The gap between filled and empty levels and maximum atomic spin moment in this table came from r2SCAN calculations run in VASP, one for each of the 9 point defects in crystals that contain vanadium. All the crystal structures had been relaxed beforehand with PBE, and those were the structures the calculations used.

```
crystal    crystal structure                                            defect  gap between filled and empty levels (eV)  max. spin moment of an atom (μB)
RbVCl3              P6_3/mmc                                           16.7% S                                      0.00                              2.28
Li2V3MnO8                R3m        Li vacancy (6-fold site), cell of 27 atoms                                      0.00                              4.24
Li5VP2O9              I4/mcm                 Li interstitial, cell of 35 atoms                                      0.00                              2.25
Sr2VGaO6               Fm-3m                Ga-on-V antisite, cell of 40 atoms                                      0.00                              0.01
Hf2VAlO8                 I-4        Hf vacancy (site 1 of 2), cell of 23 atoms                                      0.00                              0.66
CaV2O6                  C2/m                                          16.7% Mo                                      0.04                              0.44
NbVO5                     Cm                  V interstitial, cell of 29 atoms                                      0.05                              1.31
MgV2O6                  C2/m                       V vacancy, cell of 26 atoms                                      0.09                              0.84
Hf2TiVO8                  Pm  V-on-Hf antisite (site 2 of 2), cell of 24 atoms                                      0.87                              0.99
```

Between maximum atomic spin moment and gap between filled and empty levels we found no clear relation in this table. For maximum atomic spin moment, the range ran from 0.01 μB for the Ga-on-V antisite in Sr2VGaO6 up to 4.24 μB for the Li vacancy in Li2V3MnO8.